Point defects in crystals that contain oxygen, calculated maximum shift of a host atom, defect formation energy and gap between filled and empty levels

Values of maximum shift of a host atom, defect formation energy and gap between filled and empty levels for 7 point defects in crystals that contain oxygen follow. They were calculated with PBEsol+D3 in SIESTA.

```
crystal    crystal structure                                                               defect  max. shift of a host atom (Å)  defect formation energy (eV)  gap between filled and empty levels (eV)
Al4SiO8                 C2/m                           O vacancy (next to 4 Al), cell of 25 atoms                          0.314                           7.1                                     3.525
Cs2HgO2               I4/mmm  Cs vacancy, −2% biaxial strain in the (001) plane, cell of 24 atoms                          0.344                           4.0                                     0.000
Al2CuAuO4              P-6m2                  O vacancy (next to 3 Al and 1 Cu), cell of 31 atoms                          0.411                           5.9                                     1.341
CdO                rock salt                                    Cd interstitial, cell of 33 atoms                          0.544                           6.7                                     0.000
In2O3                    R3m                            O vacancy (site 2 of 3), cell of 34 atoms                          0.781                           3.3                                     0.770
NaHO                    Pbcm                                    Li interstitial, cell of 25 atoms                          1.416                           1.4                                     0.000
SrSb2O6                P-31m                                    Sb interstitial, cell of 28 atoms                          1.999                           3.1                                     0.000
```

The O vacancy in Al4SiO8 has the highest defect formation energy (7.1 eV), the Li interstitial in NaHO the lowest defect formation energy (1.4 eV). In most cases a crystal with a larger maximum shift of a host atom has a lower defect formation energy. The Cd interstitial in CdO is an exception: its maximum shift of a host atom is larger than that of the Cs vacancy in Cs2HgO2 (0.544 Å against 0.344 Å), yet its defect formation energy is higher (6.7 eV against 4.0 eV).